### Crystals of space group P3m1 compared by estimated Vickers hardness and Debye temperature

Using UPET 0.3.1 with PET-OMAD-S, we calculated the estimated Vickers hardness and Debye temperature of 10 crystals of space group P3m1. Here are the numbers.

| crystal | estimated Vickers hardness (GPa) | elastic Debye temperature (K) |
|---|---|---|
| AlB2N3 | 29 | 1279.9 |
| Al5GaPN5 | 13 | 708.1 |
| Al2Ga3BN6 | 11 | 599.6 |
| Ga2BP3 | 9 | 490.4 |
| AlGaInP3 | 6 | 365.7 |
| AlIn3P4 | 5 | 314.8 |
| Ga3Sb2As | 4 | 256.4 |
| GaInAs2 | 4 | 261.8 |
| GeSn | 3 | 220.7 |
| AlGaIn2Sb4 | 3 | 213.4 |

The estimated Vickers hardness and the Debye temperature mostly move together here. A crystal with a higher estimated Vickers hardness usually also has a higher Debye temperature. On average, the estimated Vickers hardness is 18 GPa for the 3 crystals that contain nitrogen and 5 GPa for all others.